We calculated the band gaps of 13 crystals that contain nitrogen with HSE03, using VASP. The table shows the results. Before these calculations, the structures were relaxed with a different method, PBEsol. The mean atomic mass is taken from the formula, so it is not an output of the calculations.

| crystal | band gap (eV) | mean atomic mass (u) |
|---|---|---|
| AlBN2 (P3m1) | 5.222 | 16.45 |
| GaBN2 (R3m) | 3.835 | 27.14 |
| YAl2GaN4 (P3m1) | 2.821 | 33.58 |
| Sc2GaN3 (P6_3/mmc) | 2.406 | 33.61 |
| YAl2InN4 (P2/m) | 2.395 | 39.21 |
| Sc2InN3 (Immm) | 2.028 | 41.13 |
| AlIn3N4 (R-3m) | 1.752 | 53.43 |
| Sc5InN6 (P2/m) | 1.336 | 35.30 |
| Sc5AlN6 (P2/m) | 0.929 | 27.98 |
| GaIn3N4 (Pm) | 0.868 | 58.78 |
| Hf4AlN3 (P6_3/mmc) | 0.000 | 97.87 |
| AlIn3As3N (P3m1) | 0.000 | 76.28 |
| Fe3PdN (Pm-3m) | 0.000 | 57.59 |

Crystals with a larger band gap mostly have a lower mean atomic mass. Compared with Sc5AlN6, YAl2InN4 has a larger band gap (2.395 eV against 0.929 eV) but a higher mean atomic mass (39.21 u against 27.98 u), which runs against the trend.